Computed electron affinity, minimum direct gap and ionisation energy of films with (001) faces that contain oxygen

RPBE calculations with SIESTA 5.4.2 were performed for 7 films with (001) faces that contain oxygen, and the resulting electron affinity, minimum direct gap and ionisation energy are given in the table. Prior to these calculations, all structures were relaxed with PBE.

```
crystal       crystal structure    film  electron affinity (eV)  minimum direct gap (eV)  ionisation energy (eV)
Ag2CO3(001)              P2_1/m  15.0 Å                     5.0                     0.99                     5.9
MoPbO4(001)              I4_1/a   9.2 Å                     4.2                     2.74                     6.9
MgTi2O5(001)               Cmcm  15.2 Å                     3.6                     2.55                     5.7
ScTaO4(001)                P2/c   7.7 Å                     3.2                     3.00                     6.2
HfSiO4(001)              I4_1/a  10.5 Å                     2.7                     4.66                     7.2
ScAlO3(001)                C2/m  19.2 Å                     2.0                     4.01                     5.8
SrZrO3(001)                Pnma   5.8 Å                     1.2                     3.68                     4.9
```

As a general tendency, crystals whose minimum direct gap is larger have a smaller electron affinity. One counterexample is found in HfSiO4(001), whose minimum direct gap is larger than that of SrZrO3(001) (4.66 eV against 3.68 eV) while its electron affinity is larger (2.7 eV against 1.2 eV). The minimum direct gaps range from 0.99 eV for Ag2CO3(001) to 4.66 eV for HfSiO4(001).